This table holds calculated values for 9 crystals that contain selenium. It gives their mean nearest-neighbour distance and density. CHGNet 0.3.0 in the chgnet package was used. Mean atomic mass is fixed by the formula. It is not an output of the calculations.

| crystal | mean nearest-neighbour distance (Å) | density (g/cm³) | mean atomic mass (u) |
|---|---|---|---|
| CaSnSeO2 (Amm2) | 2.34 | 5.005 | 54 |
| Zn2CdSeS2 (I-4m2) | 2.43 | 4.579 | 64 |
| MnCu2SnSe4 (Amm2) | 2.46 | 5.295 | 77 |
| ZnSe (wurtzite) | 2.48 | 5.053 | 72 |
| NbVSe4 (Cmmm) | 2.52 | 5.655 | 77 |
| MgSe (wurtzite) | 2.60 | 3.148 | 52 |
| Hg2SeS (P-4m2) | 2.63 | 7.420 | 128 |
| Cd6SeS5 (C2/m) | 2.73 | 5.927 | 76 |
| AgBiTeSe (R3m) | 2.85 | 6.723 | 131 |

The largest value of the density is 7.420 g/cm³, for Hg2SeS. The smallest is 3.148 g/cm³, for MgSe. Crystals with a higher mean atomic mass mostly have a higher density. The tendency does not hold for MnCu2SnSe4 and Cd6SeS5. The mean atomic mass of MnCu2SnSe4 is higher (77 u, against 76 u for Cd6SeS5). Its density is lower (5.295 g/cm³, against 5.927 g/cm³). Why is MnCu2SnSe4 less dense than Cd6SeS5 although its atoms are heavier? Its atoms take more room: 24.2 Å³ against 21.3 Å³. Density is mean atomic mass over volume per atom, so this decides it.